This table brings together 12 crystals that contain cadmium and their net spin moments per atom. The numbers come from PBEsol calculations run in SIESTA 5.4.2. Before these calculations, all structures were relaxed with PBE. We did not calculate the mean atomic mass. It is simply worked out from the chemical formula.

```
crystal	net moment per atom (μB)	mean atomic mass (u)
Mn2CdFe4Pb (R-3m)	1.9	81.6
ZnCdCo2O4 (Cm)	0.8	45.0
MnCd3S4 (Amm2)	0.6	65.1
CdNiO2 (R-3m)	0.5	50.8
MnCdSn2O6 (R3)	0.5	50.1
Cd3CoS4 (Amm2)	0.4	65.6
Cd3NiS4 (Amm2)	0.2	65.5
Cd2Co3Cu3N2 (P-4m2)	0.2	62.0
Cs6CdNiO2 (P-6m2)	0.1	100.1
ZnCdCu2O4 (Cm)	0.1	46.1
MnCdSe2 (I4_1/amd)	0.0	81.3
CdCu2SiO4 (P-3m1)	0.0	41.4
```

The 4 crystals that contain manganese have a mean net spin moment per atom of 0.8 μB. The others average 0.3 μB. The mean atomic mass does not follow the net spin moment per atom in any obvious way across this set of crystals.